**Data for crystals that contain cobalt: net spin moment per atom, degree of spin polarisation near the Fermi level and density of states near the Fermi level**

The following table contains calculated values of the net spin moment per atom, degree of spin polarisation near the Fermi level and density of states near the Fermi level for 14 crystals that contain cobalt. The calculations were carried out in Quantum ESPRESSO with WC. All calculations were performed on structures previously relaxed with PBEsol.

| crystal | net moment per atom (μB) | degree of spin polarisation (%) | DOS within 0.2 eV of the Fermi level (states/eV per atom) |
|---|---|---|---|
| MnCoNi2B4 (Pm) | 0.1 | 2.52 | 0.44 |
| HfCoIrSi2 (Cmme) | 0.0 | 3.86 | 0.47 |
| Co5Si3Ge2 (P2/m) | 0.2 | 10.03 | 0.63 |
| Mn2CdCo (F-43m) | 1.8 | 15.92 | 1.09 |
| Co3Si2 (P-6m2) | 0.3 | 28.77 | 0.90 |
| CoPtIrRu (P4mm) | 0.4 | 29.68 | 1.12 |
| Co2NiIr (P-6m2) | 1.2 | 32.84 | 1.16 |
| Co2NiIr (P4/mmm) | 1.0 | 33.44 | 1.45 |
| Fe5Co4Pt (P4/mmm) | 2.1 | 56.37 | 0.71 |
| CoCu4Pt (R-3m) | 0.3 | 61.02 | 1.15 |
| InCo4Bi (P-6m2) | 0.6 | 62.09 | 1.73 |
| BaCoSeO (Cmcm) | 0.7 | 70.89 | 0.56 |
| CoNi3 (C2/m) | 0.9 | 73.73 | 1.19 |
| CoAg2 (fluorite) | 0.6 | 84.95 | 1.88 |

As a rule, the crystals with the higher degree of spin polarisation near the Fermi level are also those with the higher density of states near the Fermi level. This does not hold for BaCoSeO and CoPtIrRu. The degree of spin polarisation near the Fermi level of BaCoSeO is higher (70.89 % against 29.68 %), but its density of states near the Fermi level is lower (0.56 states/eV per atom against 1.12 states/eV per atom). In this set, the density of states near the Fermi level is highest for CoAg2 and lowest for MnCoNi2B4, with values of 1.88 states/eV per atom and 0.44 states/eV per atom.